This table gathers 16 crystals of space group Pm and gives the longitudinal speed of sound and density of each, as EAM predicts them in LAMMPS 22 Jul 2025.

```json
[
  {"crystal": "Fe7Ni3Pt4", "longitudinal speed of sound (km/s)": 4.13, "density (g/cm³)": 13.4},
  {"crystal": "Fe3Pt5", "longitudinal speed of sound (km/s)": 4.13, "density (g/cm³)": 17.7},
  {"crystal": "Al2Ni2Cu3Ag3", "longitudinal speed of sound (km/s)": 4.39, "density (g/cm³)": 7.8},
  {"crystal": "AlNiCu2Ag", "longitudinal speed of sound (km/s)": 4.51, "density (g/cm³)": 7.6},
  {"crystal": "Fe6Co2Ni3Pt", "longitudinal speed of sound (km/s)": 4.56, "density (g/cm³)": 10.0},
  {"crystal": "Ta3AgW4", "longitudinal speed of sound (km/s)": 4.59, "density (g/cm³)": 16.9},
  {"crystal": "Fe3Co3Ni3Pd2Pt", "longitudinal speed of sound (km/s)": 4.62, "density (g/cm³)": 10.6},
  {"crystal": "AlCu2Ag", "longitudinal speed of sound (km/s)": 4.65, "density (g/cm³)": 7.4},
  {"crystal": "Fe4CoNi4Pt", "longitudinal speed of sound (km/s)": 4.68, "density (g/cm³)": 10.4},
  {"crystal": "Fe3Pd5", "longitudinal speed of sound (km/s)": 4.84, "density (g/cm³)": 10.6},
  {"crystal": "Fe7Co4Ni3", "longitudinal speed of sound (km/s)": 4.89, "density (g/cm³)": 8.4},
  {"crystal": "Co3NiCu4", "longitudinal speed of sound (km/s)": 5.06, "density (g/cm³)": 8.9},
  {"crystal": "Fe3Ni5", "longitudinal speed of sound (km/s)": 5.18, "density (g/cm³)": 8.6},
  {"crystal": "TaW5Mo2", "longitudinal speed of sound (km/s)": 5.27, "density (g/cm³)": 16.7},
  {"crystal": "AlW2Mo3", "longitudinal speed of sound (km/s)": 5.45, "density (g/cm³)": 11.6},
  {"crystal": "Fe9CoPdPt", "longitudinal speed of sound (km/s)": 5.46, "density (g/cm³)": 10.1}
]
```

In the series Fe3Ni5 5.18 km/s, Fe3Pd5 4.84 km/s, Fe3Pt5 4.13 km/s, only one element changes, moving down a group of the periodic table, and the longitudinal speed of sound falls at every step. The densities scatter without a clear trend when we order the crystals by longitudinal speed of sound. Among the crystals, 3 contain tungsten. Their mean longitudinal speed of sound is 5.10 km/s, against 4.70 km/s for all the others. With a longitudinal speed of sound of 4.56 km/s against 4.59 km/s, Fe6Co2Ni3Pt and Ta3AgW4 look alike, yet their densities differ clearly: 10.0 g/cm³ for Fe6Co2Ni3Pt, 16.9 g/cm³ for Ta3AgW4.